Crystals that contain germanium compared by formation energy and maximum atomic spin moment

The table lists the formation energy and maximum atomic spin moment of 11 crystals that contain germanium, calculated with PBE in VASP. The mean atomic mass follows from the formula of each crystal and therefore does not depend on the calculations.

| crystal | structure | formation energy (eV/atom) | mean atomic mass (u) | max. spin moment of an atom (μB) |
|---|---|---|---|---|
| Fe3GeC2 | P6_3/mmc | 0.21 | 44.0 | 1.6 |
| Sc3Ni2Si2Ge | Cmcm | -0.88 | 47.6 | 0.0 |
| NaLiNi6Ge4 | Immm | -0.26 | 56.1 | 0.0 |
| Mn5Ge3 | P6_3/mcm | -0.12 | 61.6 | 3.1 |
| Sc2Mn12GaGe11 | P-6m2 | -0.30 | 62.2 | 2.1 |
| La2Mn3Si4Ge2 | Cmcm | -0.40 | 63.7 | 2.4 |
| FeGe | C2/m | -0.10 | 64.2 | 1.8 |
| FeGe | P2_13 | -0.10 | 64.2 | 1.2 |
| Sr2NiSiGe2 | Fddd | -0.55 | 67.9 | 0.0 |
| Nb4FeGe | P4/mcc | -0.21 | 83.3 | 0.0 |
| GdGeSn | I-4m2 | -0.46 | 116.2 | 6.8 |

Among the 3 crystals that contain nickel, the maximum atomic spin moment averages 0.0 μB, and among the others it averages 2.4 μB. Here the mean atomic mass and the maximum atomic spin moment do not vary together in any recognizable way.